### Density of states near the Fermi level and Fermi velocity: crystals that contain zirconium

We calculated the density of states near the Fermi level and Fermi velocity of 12 crystals that contain zirconium with SCAN, using VASP. The table collects the results. The geometries come from an earlier relaxation with PBEsol, not from the method used for the values. Mean atomic mass is given for reference. It is determined by the formula, not computed.

```
crystal          mean atomic mass (u)  DOS within 0.2 eV of the Fermi level (states/eV per atom)  mean Fermi velocity (×10⁵ m/s)
ZrMoC2 (P-6m2)                   52.8                                                      0.161                           4.823
ZrTaCN (P4/mmm)                  74.5                                                      0.315                           9.123
ZrTiN2 (R-3m)                    41.8                                                      0.376                           7.088
ZrTiN2 (P4/mmm)                  41.8                                                      0.396                           7.669
ZrNbN2 (P4/mmm)                  53.0                                                      0.417                           8.880
ZrTaSi2 (Pmmm)                   82.1                                                      0.472                           6.266
ZrAu2 (I4/mmm)                  161.7                                                      0.485                           2.923
ZrMoN2 (R-3m)                    53.8                                                      0.492                           5.020
ZrCd2 (I4/mmm)                  105.3                                                      0.536                           6.295
ScZrGa2 (Pmmm)                   68.9                                                      0.756                           3.691
LuZrTaV (Pmm2)                  124.5                                                      0.953                           3.327
LiZr2Hf (Pmm2)                   92.0                                                      1.159                           2.536
```

Crystals with a higher density of states near the Fermi level mostly have a lower Fermi velocity. Compare ZrNbN2 and ZrMoC2. The density of states near the Fermi level of ZrNbN2 is higher, 0.417 states/eV per atom against 0.161 states/eV per atom, but its Fermi velocity is higher: 8.880 ×10⁵ m/s against 4.823 ×10⁵ m/s. Averaged over the 5 crystals that contain nitrogen, the Fermi velocity is 7.556 ×10⁵ m/s. Over the remaining ones it is 4.266 ×10⁵ m/s.